**Basal-plane phonon-limited electron mobility at 300 K and bulk modulus of crystals that contain indium**

For 13 crystals that contain indium we calculated the basal-plane phonon-limited electron mobility at 300 K and bulk modulus with r2SCAN, using VASP, and collected the results in the table below. For the mobility, the bands were fitted to HSE06 in VASP, and the electron–phonon couplings come from a GGA in Quantum ESPRESSO.

| crystal | basal-plane phonon-limited electron mobility at 300 K (cm²/(V s)) | bulk modulus (GPa) |
|---|---|---|
| Sc3InN4 (P4/mmm) | 560.5 | 205 |
| InSiCN (P3m1) | 679.0 | 176 |
| InO (I4/mmm) | 480.3 | 96 |
| Al2InP3 (P3m1) | 335.1 | 83 |
| GaInP2 (P-4m2) | 2483.6 | 77 |
| AlIn2P3 (P3m1) | 1955.9 | 74 |
| AlIn2AsP2 (I-4m2) | 2768.1 | 72 |
| Al2InAs3 (P3m1) | 3388.1 | 69 |
| AlInAs2 (I-42d) | 3718.5 | 67 |
| InCdPS (R3m) | 1217.1 | 65 |
| In3AsP2 (I-4m2) | 6342.3 | 65 |
| AlIn2As3 (P3m1) | 6717.0 | 63 |
| AlIn2Sb3 (P3m1) | 16047.3 | 48 |

- The highest basal-plane phonon-limited electron mobility at 300 K here is that of AlIn2Sb3, 16047.3 cm²/(V s), and the lowest is that of Al2InP3, 335.1 cm²/(V s).
- The bulk modulus and the basal-plane phonon-limited electron mobility at 300 K mostly move in opposite directions: a higher bulk modulus usually comes with a lower basal-plane phonon-limited electron mobility at 300 K.
- AlIn2AsP2 and InCdPS are an example where the tendency fails: the bulk modulus of AlIn2AsP2 is higher (72 GPa against 65 GPa), and still its basal-plane phonon-limited electron mobility at 300 K, 2768.1 cm²/(V s), is higher than the 1217.1 cm²/(V s) found for InCdPS.
- Take the series AlIn2P3 1955.9 cm²/(V s), AlIn2As3 6717.0 cm²/(V s), AlIn2Sb3 16047.3 cm²/(V s). One element is replaced by the next one down its group each time, and each step raises the basal-plane phonon-limited electron mobility at 300 K.